Table of calculated lattice parameter b and density: crystals of space group P2_1/m

Listed below are 7 crystals of space group P2_1/m together with their lattice parameter b and density. Each value comes from a calculation with LDA in GPAW 26.7.0. LDA usually gives volumes slightly smaller than measured, and so densities slightly too high.

| crystal | b (Å) | density (g/cm³) |
|---|---|---|
| Ge2SiN4 | 3.0126 | 4.7 |
| Hf2GeN4 | 3.3287 | 8.1 |
| HfSnO4 | 3.4189 | 9.0 |
| TiTaSi4 | 3.5527 | 6.7 |
| HfGeO4 | 3.5794 | 8.0 |
| HfSeS | 3.6153 | 7.3 |
| ZrTiSi2 | 3.6676 | 5.2 |

In this table, the density and the lattice parameter b show no clear relation to each other. The highest density in the table belongs to HfSnO4 (9.0 g/cm³), and the lowest belongs to Ge2SiN4 (4.7 g/cm³). The 3 crystals that contain silicon have a mean density of 5.5 g/cm³. For the others, the mean is 8.1 g/cm³.